# Calculated minimum optical phonon frequency, maximum zone-centre phonon frequency without LO shift, density and volume per atom for crystals that contain bismuth

Table of minimum optical phonon frequency, maximum zone-centre phonon frequency without LO shift, density and volume per atom, calculated with SevenNet-0 in SevenNet 0.13.0, covering 12 crystals that contain bismuth.

| crystal | structure | min. optical phonon at Γ (cm⁻¹) | max. phonon at Γ, no LO shift (cm⁻¹) | density (g/cm³) | volume per atom (Å³) |
|---|---|---|---|---|---|
| BiSbO4 | P2_1/c | 38.72 | 729.07 | 7.1 | 15.294 |
| AlGaBi2 | P-4m2 | 47.90 | 257.69 | 6.4 | 33.594 |
| Na3Bi | P6_3/mmc | 28.17 | 147.95 | 3.6 | 31.901 |
| BaYbMg4Bi4 | C2/m | 25.65 | 217.01 | 6.3 | 33.004 |
| TiSn2BiO6 | Fm-3m | −205.58 | 708.17 | 6.9 | 14.225 |
| Ba3Ca3InBiO2 | P-4m2 | −45.52 | 320.48 | 5.1 | 28.925 |
| Ba3Ca3AlBiO2 | P-4m2 | −73.94 | 318.53 | 4.6 | 28.671 |
| ZrPbBi2O6 | Pmm2 | −213.89 | 678.50 | 7.5 | 18.101 |
| PtSnBi2O6 | R-3 | −99.71 | 494.10 | 9.6 | 14.311 |
| Sc2MnBiO6 | R3 | −113.82 | 592.85 | 5.8 | 12.781 |
| Ge3Bi2Te3Se3 | C2/m | −123.73 | 182.74 | 6.4 | 29.717 |
| La2AlBiO6 | C2/m | 62.33 | 596.85 | 7.2 | 14.129 |

On the whole, crystals with a higher maximum zone-centre phonon frequency without LO shift have a smaller volume per atom, though not without exception. The trend fails for BiSbO4 and Sc2MnBiO6. Although the maximum zone-centre phonon frequency without LO shift of BiSbO4 is higher (729.07 cm⁻¹, against 592.85 cm⁻¹), its volume per atom is larger, at 15.294 Å³ against 12.781 Å³. Of all entries, BiSbO4 shows the highest maximum zone-centre phonon frequency without LO shift (729.07 cm⁻¹) and Na3Bi the lowest (147.95 cm⁻¹). Frequencies listed as negative are imaginary. Where they occur, the structure is not stable in this form.